The table below lists the density and mean nearest-neighbour distance of 8 crystals that contain phosphorus, as calculated with PBEsol in VASP 6.6.1. The column of mean atomic mass is obtained from the formula of each crystal rather than from the calculations.

```
crystal            density (g/cm³)  mean atomic mass (u)  mean nearest-neighbour distance (Å)
B5P3N2 (R3m)                  3.12                 17.50                                1.733
GaB5As3P3 (P3m1)              4.44                 36.79                                2.036
NbAlP2Cl2 (P2/m)              3.84                 42.12                                2.319
Ga4AsPN2 (I-42m)              5.40                 51.60                                2.117
AlIn2As2P (I-4m2)             4.77                 72.91                                2.511
In2AsP (I-42d)                5.21                 83.88                                2.571
TaP (NiAs type)              11.42                105.96                                2.519
BiP (wurtzite)                6.55                119.98                                2.707
```

Crystals with a higher mean atomic mass tend, on the whole, to have a larger mean nearest-neighbour distance as well. Ga4AsPN2 departs from this trend. Its mean atomic mass is higher than that of NbAlP2Cl2 (51.60 u against 42.12 u), yet its mean nearest-neighbour distance is smaller (2.117 Å against 2.319 Å).